Calculated Debye temperature, mean nearest-neighbour distance and bulk modulus for crystals of space group Fmm2

The table below lists the Debye temperature, mean nearest-neighbour distance and bulk modulus of 16 crystals of space group Fmm2, all calculated with PET-OMat-S in UPET.

```
crystal	elastic Debye temperature (K)	mean nearest-neighbour distance (Å)	bulk modulus (GPa)
Fe3CoB2	641.5	2.1388	237.2
Fe2CoNiB2	612.5	2.1304	228.4
FeNi3B2	564.9	2.1307	245.7
W3Si5Ge	528.7	2.6117	207.1
TiTaAl9W	515.3	2.6934	126.4
Ga2B2SbP3	457.2	2.1509	95.2
Al2Ni3Cu2Rh	399.7	2.5278	165.6
ZrTa3Si2	394.8	2.6444	182.3
HfTa3Si2	370.2	2.6329	187.1
Ni3W4	312.6	2.5347	242.1
Al3Cu2Sn	293.1	2.6111	77.0
Si2Ge3Sn3	291.6	2.5398	50.9
AlGa3Sb2As2	287.9	2.5605	52.3
Al2In2Sb3As	237.9	2.6388	45.8
In3Au12Sb	116.2	2.9479	107.5
Rb2Pt3Se2S2	90.7	2.6993	19.1
```

Among these crystals, In3Au12Sb has the largest mean nearest-neighbour distance, 2.9479 Å, and Fe2CoNiB2 the smallest mean nearest-neighbour distance, 2.1304 Å. There is a general tendency for the mean nearest-neighbour distance to be smaller where the Debye temperature is higher. One deviation concerns TiTaAl9W and Si2Ge3Sn3, where the Debye temperature is higher for TiTaAl9W (515.3 K, compared with 291.6 K for Si2Ge3Sn3) but the mean nearest-neighbour distance of TiTaAl9W (2.6934 Å) is larger than that of Si2Ge3Sn3 (2.5398 Å).